# Computed electron affinity, band gap and ionisation energy of selected films that contain oxygen

The following values of the electron affinity, band gap and ionisation energy refer to 14 films that contain oxygen and were obtained from PBEsol calculations performed with CP2K 2026.2. All structures used here were previously relaxed with HSE06.

| crystal | crystal structure | film | electron affinity (eV) | band gap (eV) | ionisation energy (eV) |
|---|---|---|---|---|---|
| LaTaO4(110) | Cmc2_1 | 3.8 Å | 1.7 | 4.199 | 5.915 |
| SrZnO2(010) | Pnma | 8.3 Å | 2.7 | 1.543 | 4.259 |
| Ca2Ge3O8(110) | C2/m | 10.3 Å | 3.7 | 3.025 | 6.686 |
| Sc6TeO12(10-11) | R-3 | 11.8 Å | 3.2 | 2.967 | 6.212 |
| Sr3SiO(100) | Pnma | 3.5 Å | 2.3 | 0.148 | 2.481 |
| LaNbO4(110) | C2/c | 4.9 Å | 2.6 | 4.288 | 6.858 |
| HfO2(100) | P2_1/c | 10.0 Å | 3.7 | 3.744 | 7.489 |
| NbGaO4(001) | P2/c | 7.4 Å | 4.2 | 2.591 | 6.797 |
| Ba3MoO6(010) | C2/m | 6.0 Å | 1.8 | 2.635 | 4.392 |
| MgGeO3(10-11) | R-3 | 8.2 Å | 3.4 | 2.455 | 5.848 |
| TeO2(100) | P2_12_12_1 | 10.7 Å | 3.8 | 2.718 | 6.550 |
| Ba2Cu2O3(100) | C2/m | 6.5 Å | 1.8 | 1.607 | 3.369 |
| Ba2Sn3O8(110) | C2/m | 17.1 Å | 3.0 | 1.889 | 4.887 |
| Mg2V2O7(110) | C2/m | 15.1 Å | 4.7 | 2.829 | 7.551 |

For most pairs of crystals in the table, the one with the higher ionisation energy also has the larger electron affinity. The tendency does not hold for LaTaO4(110) and SrZnO2(010). With an ionisation energy of 5.915 eV, LaTaO4(110) exceeds SrZnO2(010) (4.259 eV) in this respect, but its electron affinity of 1.7 eV is smaller than that of SrZnO2(010), which is 2.7 eV. The ionisation energy hardly distinguishes LaTaO4(110) (5.915 eV) from MgGeO3(10-11) (5.848 eV), whereas the electron affinity does, being 1.7 eV for the former and 3.4 eV for the latter. The largest electron affinity in the table belongs to Mg2V2O7(110) (4.7 eV), the smallest to LaTaO4(110) (1.7 eV).